## Results for crystals that contain aluminium: elastic constant C33, elastic constant C11, Young's modulus and volume per atom

Using MACE 0.3.16 at the MACE-MPA-0 level, the elastic constant C33, elastic constant C11, Young's modulus and volume per atom were computed for 10 crystals that contain aluminium, and the table below reports them.

| crystal | C33 (GPa) | C11 (GPa) | Young's modulus (GPa) | volume per atom (Å³) |
|---|---|---|---|---|
| Al3GaO6 (R3) | 399 | 424.2 | 323.71 | 9.03 |
| Al2RhRu (P4/mmm) | 373 | 380.4 | 329.87 | 13.55 |
| TiAlN2 (P4/mmm) | 355 | 458.4 | 356.82 | 9.16 |
| Ti4AlInN2 (P-6m2) | 319 | 273.3 | 239.22 | 13.88 |
| Al3Ni2Cu3 (P-6m2) | 269 | 211.1 | 141.35 | 13.24 |
| TaNbAl2Pb4O12 (I4/mmm) | 248 | 300.0 | 236.85 | 12.76 |
| Al5P4N (R3m) | 200 | 151.9 | 105.34 | 18.65 |
| TiAl2Cu (P4/mmm) | 190 | 199.7 | 194.50 | 14.60 |
| Al6GaBAs8 (P3m1) | 157 | 123.7 | 85.41 | 22.47 |
| AlGaIn2Sb4 (P3m1) | 86 | 73.1 | 54.09 | 32.84 |

Across the table, crystals with a higher elastic constant C33 mostly have a higher elastic constant C11 as well, although the link is not strict. Not every pair fits the tendency. The elastic constant C33 of Al3GaO6 (399 GPa) is higher than that of TiAlN2 (355 GPa), but the elastic constant C11 of Al3GaO6, 424.2 GPa, is lower than the 458.4 GPa found for TiAlN2.

Some of these crystals exist only on paper, and calculations like these cannot show whether all of them can be made.